**Calculated Debye temperature, minimum optical phonon frequency and shear modulus of crystals of space group Cm**

For 13 crystals of space group Cm, the Debye temperature, minimum optical phonon frequency and shear modulus were calculated with MACE-MPA-0 using MACE 0.3.16 and are given below.

```
crystal,elastic Debye temperature (K),min. optical phonon at Γ (cm⁻¹),shear modulus (GPa)
TiTa5N3,392.8,98.48,106.92
AlGa4As5,307.4,71.10,33.77
GaIn5Sb3As3,199.4,37.00,19.30
Al2GaInS6,347.8,53.96,28.42
HfIn2GeO7,349.5,78.83,40.01
Li2GeSe3,176.2,35.32,8.60
Mg3Zn2CuO6,435.1,79.03,36.70
Si3Ge2SnC2,350.9,66.45,33.68
GaInBiAs,167.6,32.71,15.53
Ga2In4As3P3,265.7,48.66,27.23
In6Sb5As,182.2,35.27,17.34
Li4SiGeS6,331.3,78.98,16.17
Mg3CuO4,463.7,82.22,35.36
```

In most cases, the shear modulus is higher where the Debye temperature is higher. The trend does not hold for Al2GaInS6 and AlGa4As5. Although the Debye temperature of Al2GaInS6 is higher (347.8 K versus 307.4 K), its shear modulus, 28.42 GPa, is lower than that of AlGa4As5, 33.77 GPa. A further exception is Li4SiGeS6: its Debye temperature is higher than that of GaIn5Sb3As3 (331.3 K against 199.4 K), yet its shear modulus is lower (16.17 GPa against 19.30 GPa). The shear modulus spans from 8.60 GPa for Li2GeSe3 to 106.92 GPa for TiTa5N3.